**Work function and density of states near the Fermi level of films with (110) faces**

SIESTA 5.4.2 calculations with PBEsol gave the work function and density of states near the Fermi level of the 12 films with (110) faces tabulated below. Structures had been relaxed with PBE before these calculations.

| crystal | crystal structure | film | work function (eV) | DOS within 0.2 eV of the Fermi level (states/eV per atom) |
|---|---|---|---|---|
| NiPdSiGe(110) | Pmm2 | 4.7 Å | 4.700 | 0.34 |
| HfTiN2(110) | P4/mmm | 6.6 Å | 2.487 | 0.40 |
| TiMoSi4(110) | F222 | 8.2 Å | 4.131 | 0.50 |
| MgPtSb(110) | half-Heusler | 9.0 Å | 4.163 | 0.51 |
| TaVC2(110) | P4/mmm | 8.7 Å | 3.810 | 0.52 |
| NbAlRu2(110) | P4/mmm | 8.8 Å | 4.449 | 0.58 |
| WMoSi2Ge2(110) | P4mm | 9.3 Å | 4.270 | 0.60 |
| Hf4CuAuPt2(110) | – | 9 Å, Au at the surface | 3.766 | 0.86 |
| Fe3Pd2Pt(110) | P4/mmm | 5.8 Å | 4.594 | 0.93 |
| AlFe(110) | CsCl type | 4.1 Å | 4.294 | 0.94 |
| ScRu(110) | CsCl type | 6.8 Å | 3.853 | 1.25 |
| CoNiSi(110) | half-Heusler | 9.5 Å | 4.505 | 1.58 |

The density of states near the Fermi level ranges from 0.34 states/eV per atom for NiPdSiGe(110) to 1.58 states/eV per atom for CoNiSi(110). The work function and the density of states near the Fermi level show no clear relation in this table.